**Crystals of space group Pmm2 and their calculated transverse speed of sound and density**

Calculations with PET-MAD-S 1.6 in UPET yielded the transverse speed of sound and density of 12 crystals of space group Pmm2, which are listed below.

```
crystal        transverse speed of sound (km/s)  density (g/cm³)
AlGaIn2Sb2As2                             2.284            5.215
HfNb2MoN4                                 4.265           10.036
Mg2Cd4Te5Se                               1.563            5.007
TiWN2                                     4.473           10.930
AlGa3SbAs3                                2.764            4.989
Zr2HfTiN4                                 4.469            8.433
ZrHf2TiN4                                 3.647           10.104
MgZnTeSe                                  2.119            4.454
Ag2AuPd                                   1.640           12.810
AlGaInAsP2                                3.041            4.211
Al2Ga2BiSb3                               2.236            5.321
PtIrW2                                    2.659           20.772
```

- The density and the transverse speed of sound appear to be unrelated in this table.
- Although Mg2Cd4Te5Se and AlGa3SbAs3 have nearly the same density (5.007 g/cm³ and 4.989 g/cm³), their transverse speed of sound differs markedly (1.563 km/s and 2.764 km/s).
- Separating the 4 crystals that contain gallium from the others gives mean values of the density of 4.934 g/cm³ and 10.318 g/cm³, respectively.
- The density is highest for PtIrW2 (20.772 g/cm³) and lowest for AlGaInAsP2 (4.211 g/cm³).